# Crystals that contain tellurium: elastic constant C13, minimum optical phonon frequency and linear thermal expansion coefficient at 300 K

Here we look at 14 crystals that contain tellurium. The table shows their elastic constant C13, minimum optical phonon frequency and linear thermal expansion coefficient at 300 K. We calculated these values with PET-OMAD-S, using UPET.

| crystal | C13 (GPa) | min. optical phonon at Γ (cm⁻¹) | linear thermal expansion at 300 K (×10⁻⁶/K) |
|---|---|---|---|
| BeTe (wurtzite) | 22.14 | 67.2 | 6.25 |
| Zn2TeSe (P-4m2) | 43.66 | 57.3 | 7.81 |
| TlSbTe2 (R-3m) | 26.05 | 52.6 | 25.59 |
| Ga2CdTe4 (I-4) | 24.01 | 50.8 | 9.68 |
| Zn2TeS (R3m) | 34.51 | 48.9 | 9.72 |
| BeCd2Te2S (I-4m2) | 43.32 | 46.9 | 6.91 |
| In2CdTe4 (I-4) | 19.85 | 45.6 | 12.23 |
| Tl2CdTe4 (I-4) | 19.57 | 39.4 | 8.64 |
| KCuTe (P6_3/mmc) | 9.73 | 39.3 | 24.90 |
| MgZnTe2 (P3m1) | 26.05 | 36.7 | 4.17 |
| SnPbTe2 (R-3m) | 33.02 | 35.5 | 32.37 |
| MgZn2Te3 (P3m1) | 26.78 | 35.2 | 7.55 |
| MgTe (R3m) | 27.28 | 32.1 | 1.56 |
| HgCdTe2 (P3m1) | 26.78 | 19.4 | 8.14 |

Sorting the crystals by elastic constant C13 does not sort them by linear thermal expansion coefficient at 300 K. No clear link between the two appears here. Consider Ga2CdTe4 9.68 ×10⁻⁶/K, In2CdTe4 12.23 ×10⁻⁶/K, Tl2CdTe4 8.64 ×10⁻⁶/K. From one crystal to the next, one element moves down its group. The linear thermal expansion coefficient at 300 K goes up at some steps and down at others.